Calculations with VASP at the optPBE-vdW level have now been completed for 8 point defects in crystals that contain tellurium, and the table gives their change in volume per atom and distance to the site's neighbours.

```
crystal      crystal structure                      defect  change in volume (%)  mean distance to neighbours (Å)
WMo2Te4Se2               P-6m2  Sb-doped, cell of 36 atoms                   3.1                            2.767
HfCu2Te3                  C2/m  Ag-doped, cell of 24 atoms                   1.5                            2.890
CuAgHgGeTe4                I-4  In-doped, cell of 32 atoms                   1.0                            2.838
In3Te4                    R-3m  Sn-doped, cell of 28 atoms                   0.6                            3.129
Sn2Sb2Te4S               P-3m1  Br-doped, cell of 36 atoms                   0.6                            3.272
Ga3CuAs2Te2              P-4m2   S-doped, cell of 32 atoms                   0.4                            2.548
Bi3Te2S                  P-3m1  Se-doped, cell of 48 atoms                  -0.5                            2.940
Hf5Te4                    I4/m  Cl-doped, cell of 27 atoms                  -1.5                            2.847
```

- Among these crystals, Sb-doped WMo2Te4Se2 has the largest change in volume per atom (3.1 %) and Cl-doped Hf5Te4 the smallest (-1.5 %).
- Here, change in volume per atom seems unrelated to distance to the site's neighbours.
- The distance to the site's neighbours of In-doped CuAgHgGeTe4 (2.838 Å) is close to that of Cl-doped Hf5Te4 (2.847 Å), but the change in volume per atom is not: 1.0 % compared with -1.5 %.